For 11 crystals of space group R3m, the net spin moment per atom and formation energy were calculated with PBE, using Quantum ESPRESSO 7.5, and the results are collected in the following table. The mean atomic mass is included for reference. It is derived from the formula, not from the calculations.

```
crystal	mean atomic mass (u)	net moment per atom (μB)	formation energy (eV/atom)
LuFeNiO4	50.50	0.8	-1.880
Rb4MoSeS3	68.11	0.2	-0.864
LaFeSe3	86.33	0.0	-0.886
CoNi2Cu2	60.68	0.5	0.035
MnCdS2	57.87	1.2	-0.595
KCrSeS	50.53	0.8	-0.886
LiCrSeS	42.49	0.8	-0.912
Fe3SbO7	36.48	1.3	-1.066
NaCrSeS	46.50	0.8	-0.879
Cs2IrI3Cl3	105.01	0.1	-1.051
LiMnO2	23.47	1.0	-1.724
```

Of the crystals listed, Fe3SbO7 has the largest net spin moment per atom, 1.3 μB, and LaFeSe3 the smallest, 0.0 μB. In general, a higher mean atomic mass goes together with a smaller net spin moment per atom. Compare MnCdS2 with LiCrSeS. The mean atomic mass is higher for MnCdS2 (57.87 u, against 42.49 u), while the net spin moment per atom of MnCdS2 is larger (1.2 μB, against 0.8 μB). A mean net spin moment per atom of 1.0 μB is found for the 3 crystals that contain oxygen, compared with 0.6 μB for the rest.